The table lists the maximum atomic spin moment and gap between filled and empty levels of 8 point defects in crystals that contain zinc, calculated with HSE06 in VASP. Structures had been relaxed with PBEsol before these calculations.

| crystal | crystal structure | defect | max. spin moment of an atom (μB) | gap between filled and empty levels (eV) |
|---|---|---|---|---|
| Mg6ZnO7 | C2/m | Mg vacancy (site 2 of 3), cell of 41 atoms | 0.37 | 0.000 |
| Mg6ZnCdO8 | P4/mmm | As-doped, cell of 32 atoms | 0.37 | 0.000 |
| VZn2AsO7 | Cm | Br-doped, cell of 33 atoms | 0.98 | 2.783 |
| CdZnS2 | P3m1 | Ag-doped, cell of 36 atoms | 0.15 | 0.315 |
| ZnHgTeSe | R3m | Cu-doped, cell of 28 atoms | 0.17 | 0.000 |
| MgZnSe2 | P6_3mc | 12.5% Sb | 0.20 | 0.000 |
| ZnTe | wurtzite | Bi-doped, cell of 36 atoms | 0.28 | 0.034 |
| MgZn2Te3 | Imm2 | Bi-doped, cell of 30 atoms | 0.35 | 1.221 |

The maximum atomic spin moment shows no clear dependence on the gap between filled and empty levels in these data.